This section records the change in volume per atom and distance to the site's neighbours calculated for 17 silicon-doped crystals. All values came from PBEsol calculations carried out in GPAW.

| crystal | crystal structure | defect | change in volume (%) | mean distance to neighbours (Å) |
|---|---|---|---|---|
| AlBN2 | P3m1 | Si-doped, cell of 36 atoms | 2.42 | 1.7655 |
| BN | zinc blende | Si-doped, cell of 54 atoms | 3.85 | 1.8199 |
| Zn2PBr | P3m1 | Si-doped, cell of 36 atoms | 0.65 | 2.3334 |
| Cu2ZnSnSe4 | I-4 | Si-doped, cell of 32 atoms | 1.79 | 2.3506 |
| Ga5BAs6 | Pmm2 | Si-doped, cell of 24 atoms | -0.37 | 2.3861 |
| AlGa4As5 | R3m | Si-doped, cell of 30 atoms | 0.07 | 2.4013 |
| Ga3AlAs4 | Pmm2 | Si-doped, cell of 32 atoms | 0.19 | 2.4051 |
| Ga3SbAs2 | P3m1 | Si-doped, cell of 24 atoms | -0.83 | 2.4068 |
| ZnGeAs2 | I-42d | Si-doped, +3% biaxial strain in the (001) plane, cell of 32 atoms | -0.26 | 2.4094 |
| Ge | diamond | Si-doped, cell of 32 atoms | -0.46 | 2.4192 |
| AlGa2Sb2As | P3m1 | Si-doped, cell of 24 atoms | -2.27 | 2.4249 |
| GaCuSe2 | I-42d | Si-doped, cell of 32 atoms | 0.34 | 2.4410 |
| SrPd2Ge2 | I4/mmm | Si-doped, cell of 25 atoms | -0.73 | 2.4526 |
| Al5GaSb2As4 | Cm | Si-doped, cell of 24 atoms | -0.29 | 2.4551 |
| ZrTiAs2 | P-6m2 | Si-doped, cell of 32 atoms | 0.00 | 2.7299 |
| Ti3Al | P6_3/mmc | Si-doped, cell of 24 atoms | -1.25 | 2.7868 |
| AlGa | R-3m | Si-doped, cell of 32 atoms | -0.44 | 2.8566 |

Of the crystals in the table, Si-doped AlGa had the largest distance to the site's neighbours, at 2.8566 Å, and Si-doped AlBN2 the smallest, at 1.7655 Å. On the whole, where the change in volume per atom was larger, the distance to the site's neighbours was smaller.

This tendency did not hold for Si-doped ZrTiAs2 and Si-doped Ga3SbAs2. Although Si-doped ZrTiAs2 had the larger change in volume per atom (0.00 % against -0.83 %), its distance to the site's neighbours of 2.7299 Å was larger than the 2.4068 Å of Si-doped Ga3SbAs2. The tendency was likewise broken by Si-doped GaCuSe2 relative to Si-doped Ga5BAs6. With 0.34 %, the change in volume per atom of Si-doped GaCuSe2 was larger than the -0.37 % of Si-doped Ga5BAs6, whereas the distance to the site's neighbours of Si-doped GaCuSe2 was larger, at 2.4410 Å compared with 2.3861 Å.